### Maximum atomic spin moment and maximum gap near the Fermi level of point defects in crystals that contain oxygen

This table contains 15 point defects in crystals that contain oxygen with their maximum atomic spin moment and maximum gap near the Fermi level, calculated with r2SCAN+rVV10 in VASP. All structures had been relaxed beforehand using PBEsol.

| crystal | crystal structure | defect | max. spin moment of an atom (μB) | max. gap near the Fermi level (eV) |
|---|---|---|---|---|
| GeO2 | P4_2/mnm | Fe-doped, cell of 24 atoms | 1.73 | 0.99 |
| HfO2 | Pca2_1 | 25% Nb | 0.75 | 3.11 |
| MnNiO3 | R-3 | O vacancy, cell of 39 atoms | 3.41 | 0.55 |
| HfTiO4 | P2_1 | Hf vacancy, cell of 23 atoms | 0.73 | 1.75 |
| Ba2HfTiO6 | Fm-3m | Ba vacancy, cell of 29 atoms | 0.14 | 2.69 |
| MnCr2O4 | I4_1md | P-doped, cell of 28 atoms | 4.38 | 0.52 |
| ZrHfO4 | I4_1/a | Li interstitial, cell of 25 atoms | 0.16 | 3.79 |
| GeSn3O8 | Pmmm | Sn vacancy (site 2 of 3), cell of 23 atoms | 0.53 | 1.18 |
| Li2O | antifluorite | Li vacancy, cell of 47 atoms | 0.08 | 5.78 |
| K2NiO2 | I4/mmm | Cu interstitial, −1% biaxial strain in the (001) plane, cell of 26 atoms | 1.29 | 0.64 |
| NaV3O8 | P2_1/m | 16.7% Hf | 0.57 | 1.49 |
| PaYO4 | I4_1/amd | Li interstitial, cell of 25 atoms | 0.27 | 3.39 |
| MoO3 | – | 25% Ta, sheet | 0.63 | 0.89 |
| La2Ti2SiO9 | C2/m | Ti vacancy (site 1 of 2), cell of 27 atoms | 0.62 | 2.28 |
| YNbO4 | P2/c | H interstitial, cell of 25 atoms | 0.57 | 3.55 |

In most cases, the larger the maximum gap near the Fermi level, the smaller the maximum atomic spin moment. HfO2 with 25% Nb departs from the tendency relative to the Sn vacancy in GeSn3O8: maximum gap near the Fermi level 3.11 eV against 1.18 eV, maximum atomic spin moment 0.75 μB against 0.53 μB. Its maximum atomic spin moment is thus larger although its maximum gap near the Fermi level is larger. Of all entries, P-doped MnCr2O4 has the largest maximum atomic spin moment, at 4.38 μB, and the Li vacancy in Li2O the smallest, at 0.08 μB.